# Calculated minimum direct gap and mean nearest-neighbour distance of sheets that contain bromine

For 10 sheets that contain bromine, the minimum direct gap and mean nearest-neighbour distance were calculated with PBEsol using VASP. The results are collected in the following table.

| crystal | minimum direct gap (eV) | mean nearest-neighbour distance (Å) |
|---|---|---|
| SrPbPBr | 1.385 | 2.8860 |
| YNbBr2N2 | 0.894 | 2.3028 |
| InBiBr6 | 3.009 | 2.7125 |
| BiBrO | 2.950 | 2.6017 |
| Sn2Pb2P2IBr | 0.767 | 2.7145 |
| Zr2BrN2Cl | 2.034 | 2.3533 |
| ScNbBr2N2 | 0.780 | 2.2492 |
| Zr2As2BrCl | 1.160 | 2.6526 |
| Cd2Sn2P2IBr | 1.003 | 2.7245 |
| HgPbBr4 | 2.300 | 2.8585 |

At the two ends of the range in minimum direct gap are Sn2Pb2P2IBr, with 0.767 eV, and InBiBr6, with 3.009 eV. No clear relation between the mean nearest-neighbour distance and the minimum direct gap can be seen in this table. The mean minimum direct gap is 1.052 eV for the 3 crystals that contain phosphorus and 1.875 eV for all other crystals in the table.